For 14 calcium vacancies, the maximum gap near the Fermi level and defect formation energy were calculated with PBEsol using VASP 6.6.1, and the results are collected in the table below.

```
crystal    crystal structure                                                                defect  max. gap near the Fermi level (eV)  defect formation energy (eV)
CaF2                fluorite                                          Ca vacancy, cell of 23 atoms                                 7.4                          14.0
CsCaF3      cubic perovskite                                          Ca vacancy, cell of 34 atoms                                 7.1                          13.7
CaSO4                 P6_222                                          Ca vacancy, cell of 35 atoms                                 5.8                          11.3
CaLi2SiO4              I-42m                                          Ca vacancy, cell of 31 atoms                                 5.4                           9.3
CaCl2                   Pnnm                                          Ca vacancy, cell of 23 atoms                                 4.1                           9.9
CaPbF4                  R-3m  Ca vacancy, −1% biaxial strain in the (0001) plane, cell of 23 atoms                                 3.4                          10.0
K3Ca2SbO6               Fddd                                          Ca vacancy, cell of 23 atoms                                 2.8                           8.7
CaMgO4                P2_1/c                                          Ca vacancy, cell of 23 atoms                                 2.6                           7.8
CaGa2S4                 Cccm                                          Ca vacancy, cell of 27 atoms                                 2.3                           7.2
CaSe               rock salt                                          Ca vacancy, cell of 31 atoms                                 2.0                           2.6
Ca6SeSO4               P-3m1                    Ca vacancy (next to 3 O and 3 S), cell of 35 atoms                                 1.4                           5.4
CaLiN                   Pnma                                          Ca vacancy, cell of 23 atoms                                 1.4                           4.4
CaCdO2                 P-4m2                                          Ca vacancy, cell of 31 atoms                                 1.3                           9.1
Ca3SnH2                 Cmcm                            Ca vacancy (4-fold site), cell of 23 atoms                                 0.4                           3.5
```

- At the top of the range for maximum gap near the Fermi level is the Ca vacancy in CaF2, with 7.4 eV. At the bottom is the Ca vacancy in Ca3SnH2, with 0.4 eV.
- If the crystals are compared in pairs, the one with the larger maximum gap near the Fermi level usually also has the higher defect formation energy.
- The trend does not hold everywhere. Compare the Ca vacancy in CaGa2S4 and the Ca vacancy in CaCdO2, with a maximum gap near the Fermi level of 2.3 eV and 1.3 eV respectively. Although the Ca vacancy in CaGa2S4 has the larger maximum gap near the Fermi level, its defect formation energy of 7.2 eV is lower than the 9.1 eV found for the Ca vacancy in CaCdO2.
- Averaged over the 3 crystals that contain fluorine, the maximum gap near the Fermi level is 6.0 eV. The remaining crystals average 2.7 eV.

Each defect is neutral, and its energy is calculated with the pure elements as the source or sink of atoms.